Crystals of space group Pmn2_1 that contain sulfur: calculated lattice parameter c and minimum optical phonon frequency

Listed below are the calculated lattice parameter c and minimum optical phonon frequency of 6 crystals of space group Pmn2_1 that contain sulfur. The calculations were done with SevenNet-l3i5 in SevenNet 0.13.0.

| crystal | c (Å) | min. optical phonon at Γ (cm⁻¹) |
|---|---|---|
| ZnCu2SiS4 | 6.15 | 60.6 |
| CdCu2SiS4 | 6.27 | 49.1 |
| Zn2GaAgS4 | 6.42 | 44.2 |
| ZnAg2SiS4 | 6.51 | 31.9 |
| Mg2GaAgS4 | 6.54 | 39.8 |
| MnCdS2 | 6.68 | 37.4 |

The lattice parameter c ranges from 6.15 Å for ZnCu2SiS4 to 6.68 Å for MnCdS2. In most cases, a larger lattice parameter c goes together with a lower minimum optical phonon frequency. Mg2GaAgS4 is an exception to this trend: its lattice parameter c is larger than that of ZnAg2SiS4 (6.54 Å against 6.51 Å), yet its minimum optical phonon frequency is higher (39.8 cm⁻¹ against 31.9 cm⁻¹). The 3 crystals that contain silicon have a mean lattice parameter c of 6.31 Å, compared with 6.55 Å for the remaining crystals.